The following table summarises the effective electron mass and minimum direct gap obtained so far for 6 crystals that contain indium. Every value comes from a calculation with PBEsol, run in Elk 10.4.9. The geometries entering these calculations come from an earlier relaxation with PBE.

| crystal | electron mass (mₑ) | minimum direct gap (eV) |
|---|---|---|
| Be2InN2Cl (P-6m2) | 0.25 | 0.77 |
| YInN2 (P4/nmm) | 0.27 | 0.73 |
| ScInN2 (P4/mmm) | 0.09 | 0.61 |
| ScInN2 (P4/nmm) | 0.31 | 0.57 |
| InBSbP (R3m) | 0.33 | 0.51 |
| GaInP2 (R3m) | 0.06 | 0.46 |

Of all the entries, InBSbP shows the largest effective electron mass, namely 0.33 mₑ, and GaInP2 the smallest, namely 0.06 mₑ. Within this set, the effective electron mass does not follow the minimum direct gap in any recognisable way.